Calculated formation energy, lattice parameter b and lattice parameter a of crystals of space group Immm that contain palladium

Calculations with r2SCAN in VASP were carried out for 9 crystals of space group Immm that contain palladium. The table gives the resulting formation energy, lattice parameter b and lattice parameter a. The mean atomic mass is not a product of the calculations. It is fixed by the chemical formula.

| crystal | formation energy (eV/atom) | b (Å) | mean atomic mass (u) | a (Å) |
|---|---|---|---|---|
| Sr2PdO3 | -2.32 | 4.00 | 55 | 3.54 |
| Ba2PdO3 | -2.24 | 4.10 | 72 | 3.84 |
| Sr2PdS3 | -1.70 | 4.67 | 63 | 4.07 |
| Sr2PdSe3 | -1.58 | 4.91 | 86 | 4.20 |
| PdPb2O3 | -0.91 | 4.04 | 95 | 3.58 |
| CuPd3Sn2 | -0.35 | 4.22 | 103 | 3.56 |
| Co2NiPd2Si10 | -0.31 | 5.64 | 45 | 3.83 |
| VPd2 | -0.28 | 3.77 | 88 | 2.72 |
| Co2Pd3Si10 | -0.27 | 5.61 | 48 | 3.89 |

The largest lattice parameter b in the table belongs to Co2NiPd2Si10, at 5.64 Å. The smallest belongs to VPd2, at 3.77 Å. In most cases, a crystal with a larger lattice parameter a also has a larger lattice parameter b. Comparing Sr2PdS3 with Co2NiPd2Si10 gives a counterexample. The lattice parameter a is larger for Sr2PdS3 (4.07 Å against 3.83 Å), while the lattice parameter b is smaller (4.67 Å against 5.64 Å). Ba2PdO3 and Co2Pd3Si10 have nearly the same lattice parameter a (3.84 Å and 3.89 Å) but clearly different values of the lattice parameter b (4.10 Å and 5.61 Å). The mean lattice parameter b is 4.05 Å among the 3 crystals that contain oxygen and 4.80 Å among those that do not.